The table below lists the elastic constant C13, Young's modulus and elastic constant C11 of 11 crystals of four elements, as calculated with MACE-MPA-0 in MACE.

```
crystal      structure  C13 (GPa)  Young's modulus (GPa)  C11 (GPa)
Zr2TiMo2N5        R-3m      208.4                    243      345.7
K2Ca2SbAs         P4mm       17.5                     32       46.9
Hf2FeCuO6           R3       93.5                    120      258.0
Y2ScAlO6           R-3       49.5                    192      312.9
Ca2MgGe2Pb       P-4m2       20.0                     19       44.1
NbPbAsO6          P312       48.0                    101      200.2
Zn2Ni3Pd3N2       P4mm      122.2                    143      276.5
Zn3Hg2Se4S         R3m       32.2                     51       79.6
ZrHfNO             R3m      165.8                    190      310.7
Mn2NiSnO6           R3      116.9                    185      288.3
Sr2TiZnO6       P4/mmm       75.4                    137      182.4
```

The highest elastic constant C13 in the table belongs to Zr2TiMo2N5 (208.4 GPa), the lowest to K2Ca2SbAs (17.5 GPa). In general, a higher elastic constant C13 goes together with a higher Young's modulus in this set, although the relation is not strict.

An exception is Zn2Ni3Pd3N2 compared with Y2ScAlO6: its elastic constant C13 is higher, 122.2 GPa against 49.5 GPa, yet its Young's modulus, 143 GPa, is lower than the 192 GPa of Y2ScAlO6. A mean elastic constant C13 of 165.5 GPa is found for the 3 entries that contain nitrogen, compared with 56.6 GPa for the rest of the table. Whether each of these crystals can actually be synthesized is not shown by such calculations. Some are known only as hypothetical structures.